Computed Debye temperature and Young's modulus of crystals that contain zinc

The following table gives the Debye temperature and Young's modulus for 7 crystals that contain zinc. These values come from Stillinger-Weber calculations carried out in LAMMPS. Calculations of this kind do not show whether all of these crystals can be made, and some exist only on paper.

| crystal | structure | elastic Debye temperature (K) | Young's modulus (GPa) |
|---|---|---|---|
| ZnHg2Te3 | I2_12_12_1 | 131 | 32 |
| ZnHg2S3 | Imm2 | 207 | 57 |
| Zn12Te10SeS | P1 | 234 | 65 |
| Zn4Te3S | Cm | 260 | 76 |
| Zn2Cd2TeSe2S | P2 | 269 | 80 |
| Zn2CdSe2S | P1 | 296 | 86 |
| Zn8Te4SeS3 | I-4m2 | 294 | 89 |

Of the crystals in the table, Zn2CdSe2S has the highest Debye temperature (296 K) and ZnHg2Te3 the lowest Debye temperature (131 K). A higher Young's modulus is, in most cases, accompanied by a higher Debye temperature. Compared with Zn2CdSe2S, Zn8Te4SeS3 has a higher Young's modulus (89 GPa against 86 GPa) but a lower Debye temperature (294 K against 296 K), contrary to the trend. The 4 crystals that contain selenium have a mean Debye temperature of 273 K, compared with 199 K for the others.